The values below were calculated, not measured. They cover maximum shift of a host atom and outward shift of the neighbours for 16 titanium vacancies and were obtained with MACE-MPA-0+D3(BJ) in MACE.

```
crystal     crystal structure                                      defect  max. shift of a host atom (Å)  mean outward shift of neighbours (Å)
ZrTi2Pb3O9               Cmm2                Ti vacancy, cell of 29 atoms                           1.02                                   0.5
TiGaCl6                     –         Ti vacancy, sheet, cell of 31 atoms                           0.96                                   0.2
BaSrTi2O6                 R3m  Ti vacancy (site 2 of 2), cell of 29 atoms                           0.74                                   0.2
TiSnSeS3                 P3m1                Ti vacancy, cell of 23 atoms                           0.74                                   0.3
ZrHfTi2O8                  P2  Ti vacancy (site 2 of 2), cell of 23 atoms                           0.59                                   0.3
Ba2TiO4                I4/mmm                Ti vacancy, cell of 34 atoms                           0.43                                   0.2
KLaTi2O6                 Amm2                Ti vacancy, cell of 39 atoms                           0.32                                   0.1
MgTi2CdO6                  R3  Ti vacancy (site 2 of 2), cell of 39 atoms                           0.32                                   0.2
TiCdCu2S4               I-42m                Ti vacancy, cell of 31 atoms                           0.27                                  −0.2
ZrTi3O8                  Cmmm  Ti vacancy (site 2 of 2), cell of 23 atoms                           0.25                                   0.2
SrTiO3                   Amm2                Ti vacancy, cell of 29 atoms                           0.20                                   0.1
TiZn                CsCl type                Ti vacancy, cell of 31 atoms                           0.19                                  −0.2
HfTi3O8                  Cmmm  Ti vacancy (site 2 of 2), cell of 23 atoms                           0.16                                   0.2
TiS2                        –         Ti vacancy, sheet, cell of 47 atoms                           0.15                                   0.0
TiPtSn           half-Heusler                Ti vacancy, cell of 23 atoms                           0.11                                   0.1
TiPtSi                   Pnma                Ti vacancy, cell of 23 atoms                           0.11                                   0.0
```

On the whole, a larger outward shift of the neighbours went with a larger maximum shift of a host atom in this table. Against this tendency, the Ti vacancy in HfTi3O8 had a larger outward shift of the neighbours than the Ti vacancy in KLaTi2O6 (0.2 Å and 0.1 Å) but a smaller maximum shift of a host atom (0.16 Å and 0.32 Å).